Below are 13 crystals that contain aluminium. Their density and volume per atom come from calculations with PBEsol+D4 in GPAW. The mean atomic mass is not a calculated result. It follows from the formula.

| crystal | mean atomic mass (u) | density (g/cm³) | volume per atom (Å³) |
|---|---|---|---|
| MgAl2C2 (P-3m1) | 20 | 3.0 | 11.3 |
| AlNi (CsCl type) | 43 | 6.1 | 11.6 |
| AlNi (P4/mmm) | 43 | 6.1 | 11.6 |
| AlCu (CsCl type) | 45 | 5.9 | 12.7 |
| AlPt (CsCl type) | 111 | 13.0 | 14.1 |
| Al3Cu (P4/mmm) | 36 | 4.2 | 14.4 |
| TiAl (CsCl type) | 37 | 4.0 | 15.5 |
| AlAu (CsCl type) | 112 | 11.8 | 15.8 |
| Ti3Al (Fm-3m) | 43 | 4.4 | 15.9 |
| Ti3Al (P-6m2) | 43 | 4.3 | 16.4 |
| Al2Pt (antifluorite) | 83 | 8.2 | 16.9 |
| Zr2AlSi (Amm2) | 59 | 5.4 | 18.1 |
| MgAl2Ge2 (P-3m1) | 45 | 3.9 | 19.2 |

The highest density belongs to AlPt, with 13.0 g/cm³. The lowest density belongs to MgAl2C2, with 3.0 g/cm³. In most cases, a higher mean atomic mass goes with a higher density. There may be exceptions. The trend does not hold for MgAl2Ge2 and AlNi (CsCl type). MgAl2Ge2 has a mean atomic mass of 45 u and AlNi (CsCl type) one of 43 u. Still, the density of MgAl2Ge2 is lower: 3.9 g/cm³ against 6.1 g/cm³. MgAl2Ge2 has heavier atoms than AlNi (CsCl type), but it is less dense. The reason is that its atoms take up more room. The volume per atom is 19.2 Å³ for MgAl2Ge2 and 11.6 Å³ for AlNi (CsCl type). Zr2AlSi and AlNi (P4/mmm) do not follow the trend either. The density of Zr2AlSi (5.4 g/cm³) is lower than the density of AlNi (P4/mmm) (6.1 g/cm³). This is even though the mean atomic mass of Zr2AlSi (59 u) is higher than that of AlNi (P4/mmm) (43 u). Zr2AlSi is less dense than AlNi (P4/mmm) even with heavier atoms. Its volume per atom is larger. It is 18.1 Å³ for Zr2AlSi and 11.6 Å³ for AlNi (P4/mmm).